We calculated the Debye temperature, shear modulus and density of 16 crystals that contain hydrogen with PBEsol, using VASP, and collect the results in the table below. The mean atomic mass is included for reference and is fixed by the formula, independent of the calculations.

| crystal | structure | elastic Debye temperature (K) | shear modulus (GPa) | mean atomic mass (u) | density (g/cm³) |
|---|---|---|---|---|---|
| CoH | rock salt | 716.6 | 127.55 | 30.0 | 8.20 |
| LiNi3H4 | Pm-3m | 638.7 | 78.28 | 23.4 | 6.35 |
| Ca2OsH6 | Fm-3m | 450.4 | 44.03 | 30.7 | 5.01 |
| BaSr2Al3Si3H3 | R3 | 427.5 | 42.20 | 40.1 | 3.49 |
| Mg2H3F | Imma | 663.2 | 36.16 | 11.8 | 1.90 |
| CuH | wurtzite | 379.4 | 34.60 | 32.3 | 6.94 |
| CaH2 | fluorite | 597.1 | 32.50 | 14.0 | 1.81 |
| BaGaSnH | P3m1 | 271.4 | 32.50 | 81.7 | 5.87 |
| Sr4H4BrCl3 | I4mm | 310.2 | 24.50 | 45.1 | 3.86 |
| NaHF2 | I4/mcm | 442.9 | 21.50 | 15.5 | 2.64 |
| K2MgH4 | I4/mmm | 443.1 | 18.53 | 15.2 | 1.66 |
| MgH4Cl2O2 | C2/m | 328.6 | 10.21 | 14.6 | 1.95 |
| Cs2HF | R-3m | 160.4 | 9.14 | 71.5 | 4.19 |
| CsRb3H4 | Pm-3m | 184.9 | 8.55 | 49.2 | 2.98 |
| KHCl2 | I4/mcm | 240.8 | 8.55 | 27.8 | 2.00 |
| K4HI3 | Pm-3m | 148.0 | 6.49 | 67.3 | 2.76 |

Of all entries, the shear modulus is highest for CoH, at 127.55 GPa, and lowest for K4HI3, at 6.49 GPa. The Debye temperature and the shear modulus are positively correlated: where the Debye temperature is higher, the shear modulus is usually higher too. Comparing CaH2 and BaSr2Al3Si3H3 shows a deviation from this behaviour, since CaH2 combines a higher Debye temperature (597.1 K against 427.5 K) with a shear modulus that is lower (32.50 GPa against 42.20 GPa). Separating the 3 crystals that contain potassium from the rest gives mean values of the shear modulus of 11.19 GPa and 38.59 GPa, respectively.

It should be kept in mind that such calculations do not establish whether every one of these crystals can be synthesised, and several exist only on paper.